The values in this table were calculated, not taken from elsewhere: band gaps for 10 crystals that contain tin, from HSEsol runs in VASP. The geometries came from an earlier relaxation with r2SCAN. The mean atomic mass did not need a calculation and simply followed from the chemical formula.

```
crystal	structure	mean atomic mass (u)	band gap (eV)
SnSb2Te4	I-4m2	124.7	0.000
Ge3Sn	P3m1	84.1	0.000
GeSn	P-3m1	95.7	0.000
ZnIn2SnO6	P-6m2	51.0	0.173
MgAg2SnTe4	I-42m	108.6	0.733
KSnI2Br	Amm2	98.3	0.933
ZnSnO3	R-3	46.4	3.225
CaSnO3	cubic perovskite	41.4	3.456
HfSnO4	I4_1/amd	60.2	4.101
Sr2TiSnO6	I4/m	43.8	4.569
```

The mean atomic mass and the band gap tended to move in opposite directions: where the mean atomic mass was higher, the band gap was mostly smaller. This did not hold for MgAg2SnTe4 compared with Ge3Sn. With a higher mean atomic mass of 108.6 u against 84.1 u, MgAg2SnTe4 still had a larger band gap, 0.733 eV against 0.000 eV.